## Crystals of space group Pmm2 that contain selenium compared by formation energy, band gap, mean nearest-neighbour distance and density

The table below lists the formation energy, band gap, mean nearest-neighbour distance and density of 11 crystals of space group Pmm2 that contain selenium, calculated with PBE in the unnamed code.

```
crystal      formation energy (eV/atom)  band gap (eV)  mean nearest-neighbour distance (Å)  density (g/cm³)
Pb4Te2SeS                         -0.46            0.5                                 3.09              7.7
Zr3HfSe8                          -1.07            0.4                                 2.69              6.2
Mg2CdHgSe4                        -0.83            0.9                                 2.62              4.9
TiSnPb2Se6                        -0.51            0.0                                 2.60              5.7
Zr2HfGeSe8                        -0.92            0.0                                 2.59              5.0
ZnCd3Se4                          -0.64            0.6                                 2.58              5.3
Zn2Cd2TeSe3                       -0.59            0.4                                 2.57              5.3
Hf3TiSe8                          -1.15            0.3                                 2.57              5.6
ZnCd3Se2S2                        -0.66            0.8                                 2.51              4.9
MgZn2Se3                          -0.88            1.5                                 2.50              4.4
ZnCd3SeS3                         -0.68            1.0                                 2.48              4.7
```

The mean nearest-neighbour distance ranges from 2.48 Å for ZnCd3SeS3 up to 3.09 Å for Pb4Te2SeS. On the whole, crystals with a larger mean nearest-neighbour distance also tend to have a higher density, although the trend is not without exceptions. The tendency does not hold for Mg2CdHgSe4 and Hf3TiSe8. With a larger mean nearest-neighbour distance (2.62 Å against 2.57 Å), Mg2CdHgSe4 still has a lower density (4.9 g/cm³ against 5.6 g/cm³).

Band gaps calculated with PBE are usually smaller than the measured ones. Calculations of this type leave open whether all the crystals listed can be made, and some of them have so far existed only on paper.